### Computed volume per atom, minimum direct gap and formation energy for crystals that contain molybdenum

Below are 10 crystals that contain molybdenum. For each one the table gives the volume per atom, minimum direct gap and formation energy, as calculated with optB88-vdW in SIESTA 5.4.2.

| crystal | structure | volume per atom (Å³) | minimum direct gap (eV) | formation energy (eV/atom) |
|---|---|---|---|---|
| WMoTe4 | Cc | 26.890 | 0.90 | -0.0818 |
| WMoTe2S2 | P3m1 | 22.267 | 1.17 | -0.5668 |
| WMoSe4 | Cc | 21.392 | 1.12 | -0.5890 |
| WMoSe4 | P-6m2 | 21.378 | 1.21 | -0.6178 |
| WMoS4 | P-6m2 | 18.436 | 1.46 | -1.1816 |
| WMoS4 | R3m | 18.297 | 1.46 | -1.1825 |
| WMo3S8 | P-6m2 | 18.379 | 1.48 | -1.2012 |
| Li2MoGeO6 | R-3 | 9.871 | 2.38 | -2.1252 |
| WMoO4 | P-6m2 | 11.463 | 1.24 | -2.1817 |
| HfMoO5 | I4mm | 19.432 | 0.87 | -2.6594 |

There is a general tendency for the minimum direct gap to be smaller in crystals whose volume per atom is larger. Exceptions exist. For WMoTe2S2, the volume per atom is 22.267 Å³ and the minimum direct gap 1.17 eV, for HfMoO5 they are 19.432 Å³ and 0.87 eV, so the volume per atom of WMoTe2S2 is larger while its minimum direct gap is larger. Likewise, the volume per atom of WMo3S8 (18.379 Å³) is larger than that of WMoO4 (11.463 Å³), yet the minimum direct gap of WMo3S8 is larger, at 1.48 eV against 1.24 eV. Consider the series WMoO4 1.24 eV, WMoS4 (P-6m2) 1.46 eV, WMoSe4 (P-6m2) 1.21 eV, where one element moves down its group. The minimum direct gap changes direction along the way. The largest minimum direct gap in the table belongs to Li2MoGeO6 (2.38 eV). The smallest minimum direct gap belongs to HfMoO5 (0.87 eV).